**Elastic constant C13 and Young's modulus of crystals of three elements**

The following table contains calculated values of elastic constant C13 and Young's modulus for 17 crystals of three elements. The calculations were carried out in UPET 0.3.1 with PET-MAD-S 1.6.

| crystal | C13 (GPa) | Young's modulus (GPa) |
|---|---|---|
| TaVN2 (P3m1) | 207.72 | 135 |
| HfMoC (P31m) | 150.24 | 287 |
| HfGeO4 (I4_1/a) | 142.66 | 271 |
| ScInN2 (I4_1/amd) | 135.21 | 297 |
| Al5RuW2 (P4/mmm) | 102.49 | 206 |
| CuPd2Bi (P-6m2) | 91.87 | 42 |
| Hf3TiC4 (P4/mmm) | 85.97 | 418 |
| TaAl6Cu (P4/mmm) | 70.14 | 140 |
| BeHgS2 (P-4m2) | 62.63 | 86 |
| BaCdF4 (R-3m) | 61.09 | 36 |
| Si2SnC (P31m) | 56.58 | 173 |
| Ga5SbAs6 (P31m) | 44.72 | 37 |
| TiTaAl6 (P-6m2) | 42.85 | 114 |
| VGe2Sb (R3m) | 39.56 | 61 |
| Cd4HgTe5 (I-4) | 34.25 | 26 |
| KTlI2 (P-3m1) | 10.58 | 15 |
| LiAl2Cu (P-3m1) | −1.31 | 71 |

In general, the Young's modulus tends to be higher where the elastic constant C13 is higher. This is a tendency, not a strict rule. Not all crystals follow the trend, as TaVN2 and Hf3TiC4 show. The elastic constant C13 is higher for TaVN2 (207.72 GPa versus 85.97 GPa), but the Young's modulus of TaVN2, 135 GPa, is lower than that of Hf3TiC4, 418 GPa.